Table of electron mean free path at 300 K and bulk modulus for crystals that contain titanium

For 9 crystals that contain titanium, we calculated the electron mean free path at 300 K and bulk modulus with PBEsol, using the unnamed plane-wave code. The results are collected in the table below.

```
crystal            electron mean free path at 300 K (nm)  bulk modulus (GPa)
Ti3W3Si4 (Amm2)                                     2.77               211.3
TiTaMo2 (P2/m)                                      3.78               213.7
TiTaAlW (P4mm)                                      4.76               176.4
TiAl5Cu (P4/mmm)                                    4.91               106.7
TiPtSiGe (Pmn2_1)                                   5.37               151.4
TiAlCu2 (P4mm)                                      5.57               139.5
Ti2TaW5 (I4/mmm)                                    5.67               248.9
Ti3TaAl2N2 (P3m1)                                   6.72               178.8
TiMoN (P3m1)                                        7.53               246.8
```

Sorting by the electron mean free path at 300 K does not put the bulk modulus in any recognisable order here. With 5.57 nm and 5.67 nm, TiAlCu2 and Ti2TaW5 are nearly equal in electron mean free path at 300 K, yet the bulk modulus is 139.5 GPa for TiAlCu2 and 248.9 GPa for Ti2TaW5. At the top of the range in bulk modulus sits Ti2TaW5 with 248.9 GPa, and at the bottom TiAl5Cu with 106.7 GPa. The mean bulk modulus is 150.3 GPa among the 4 crystals that contain aluminium and 214.4 GPa among all others.